This table collects calculated formation energy and effective electron mass for 11 crystals that contain lutetium. The calculations used PBEsol and were carried out in VASP.

| crystal | formation energy (eV/atom) | electron mass (mₑ) |
|---|---|---|
| Lu2H2C (I-4m2) | −0.17 | 1.62 |
| LaLuSc2O6 (P-3m1) | −3.55 | 0.93 |
| Lu2ScAlO6 (I4/m) | −3.35 | 0.93 |
| Lu4S3O3 (Pm) | −2.78 | 0.71 |
| LuNiP (half-Heusler) | −0.99 | 0.62 |
| LuSc2AlO6 (P-6m2) | −3.35 | 0.59 |
| LuHfAlO5 (Amm2) | −3.34 | 0.51 |
| Lu3AsSe3 (R3m) | −1.48 | 0.45 |
| LaLuO3 (P6_3/mmc) | −3.55 | 0.43 |
| KLuZnH6 (P3m1) | −0.17 | 0.39 |
| Lu4MgHgS8 (F-43m) | −1.74 | 0.18 |

Crystals that contain oxygen, 6 in total, average −3.32 eV/atom in formation energy, compared with −0.91 eV/atom for the remaining ones. Knowing the effective electron mass of a crystal here says little about its formation energy.